This table records the minimum direct gaps calculated for 18 crystals of space group Pm. VASP 6.6.1 was used with HSE06 throughout. Before these calculations, all structures had been relaxed with rev-vdW-DF2. Unlike the other columns, the mean atomic mass followed directly from the chemical formula.

| crystal | mean atomic mass (u) | minimum direct gap (eV) |
|---|---|---|
| Mo4Te5SeS2 | 97.07 | 1.26 |
| Pb4Te2SeS | 149.38 | 0.87 |
| Sn4TeSe2S | 99.06 | 1.10 |
| Al3B5N8 | 15.44 | 3.60 |
| GeSb2Te3Se | 111.13 | 0.58 |
| Ge2Sn2Se3S | 81.46 | 1.55 |
| Ge4TeSeS2 | 70.15 | 1.21 |
| Ge3SnSe3S | 75.70 | 1.40 |
| Mo4Te6SeS | 105.04 | 1.06 |
| Pb8Se5S3 | 134.29 | 0.80 |
| W2Mo2Te6SeS | 119.68 | 1.23 |
| Ge4TeSe2S | 76.02 | 1.07 |
| Ge3SnTeSe3 | 87.64 | 1.03 |
| Sn8Se7S | 95.91 | 1.07 |
| Ge8Se7S | 72.87 | 1.25 |
| ZrSn3S8 | 58.65 | 1.52 |
| Ge4Se3S | 69.94 | 1.61 |
| WMo3O12 | 41.48 | 3.54 |

- The minimum direct gap ranged from 0.58 eV for GeSb2Te3Se to 3.60 eV for Al3B5N8.
- In most cases, a higher mean atomic mass went with a smaller minimum direct gap.
- The tendency did not hold for W2Mo2Te6SeS and Ge3SnTeSe3. W2Mo2Te6SeS had a mean atomic mass of 119.68 u and a minimum direct gap of 1.23 eV, while Ge3SnTeSe3 had 87.64 u and 1.03 eV, so the higher mean atomic mass came with the larger minimum direct gap.